The table below gathers 8 films that contain silicon and gives their density of states near the Fermi level and mean nearest-neighbour distance, all calculated with PBE in VASP.

```
crystal	crystal structure	film	DOS within 0.2 eV of the Fermi level (states/eV per atom)	mean nearest-neighbour distance (Å)
Li5Ga6Ru5Si4(110)	–	11 Å, Si at the surface	0.43	2.533
CoNiSi2(100)	Pmn2_1	7.9 Å	0.50	2.237
CoNiSi4(11-20)	R-3m	3.8 Å	0.51	2.299
Si2GeC(11-20)	P3m1	5.3 Å	0.53	1.995
TiSi(100)	–	10 Å, Si at the surface	0.58	2.464
W2MoSi6(010)	Fmmm	7.9 Å	0.59	2.549
FeCo2Si(110)	Heusler	6.0 Å	0.75	2.386
HfNi2Si2(100)	I4/mmm	5.6 Å	0.76	2.348
```

Knowing the density of states near the Fermi level of a crystal here says little about its mean nearest-neighbour distance, as the two do not follow each other in any clear way. The highest density of states near the Fermi level in the table belongs to HfNi2Si2(100), at 0.76 states/eV per atom, while Li5Ga6Ru5Si4(110) sits at the other end with 0.43 states/eV per atom.